Elemental crystals: volume per atom and density

For 12 elemental crystals, the volume per atom and density were calculated with r2SCAN in the unnamed code and collected in the table below.

```json
[
  {"crystal": "Rh", "structure": "P6_3/mmc", "volume per atom (Å³)": 13.8, "density (g/cm³)": 12.4},
  {"crystal": "Ru", "structure": "P6/mmm", "volume per atom (Å³)": 13.8, "density (g/cm³)": 12.1},
  {"crystal": "Zn", "structure": "bcc", "volume per atom (Å³)": 14.4, "density (g/cm³)": 7.5},
  {"crystal": "Au", "structure": "Cmcm", "volume per atom (Å³)": 17.6, "density (g/cm³)": 18.6},
  {"crystal": "Ge", "structure": "fcc", "volume per atom (Å³)": 19.0, "density (g/cm³)": 6.3},
  {"crystal": "Zr", "structure": "P6_3/mmc", "volume per atom (Å³)": 23.6, "density (g/cm³)": 6.4},
  {"crystal": "In", "structure": "I4_1/amd", "volume per atom (Å³)": 27.5, "density (g/cm³)": 6.9},
  {"crystal": "Tl", "structure": "bcc", "volume per atom (Å³)": 30.0, "density (g/cm³)": 11.3},
  {"crystal": "Te", "structure": "Pmc2_1", "volume per atom (Å³)": 32.7, "density (g/cm³)": 6.5},
  {"crystal": "Sr", "structure": "bcc", "volume per atom (Å³)": 55.6, "density (g/cm³)": 2.6},
  {"crystal": "K", "structure": "P6/mmm", "volume per atom (Å³)": 76.6, "density (g/cm³)": 0.8},
  {"crystal": "Ba", "structure": "Cmmm", "volume per atom (Å³)": 81.3, "density (g/cm³)": 2.8}
]
```

The highest density was calculated for Au, at 18.6 g/cm³, and the lowest density for K, at 0.8 g/cm³. Crystals with a larger volume per atom tended to have a lower density. The tendency did not hold for Tl and Ge. With a larger volume per atom (30.0 Å³ against 19.0 Å³), Tl nevertheless had the higher density of the two (11.3 g/cm³ against 6.3 g/cm³). Tl was the denser of the two even though its volume per atom was larger than that of Ge. The reason was that its atoms were heavier on average, 204 u against 73 u. The tendency did not hold for Au and Ru either. Of the two, Au had the larger volume per atom (17.6 Å³, against 13.8 Å³ for Ru), and yet the density of Au, 18.6 g/cm³, was higher than the 12.1 g/cm³ of Ru. Despite taking up more room per atom, Au was denser than Ru. Its atoms weighed 197 u on average, against 101 u for Ru, and this explained the result.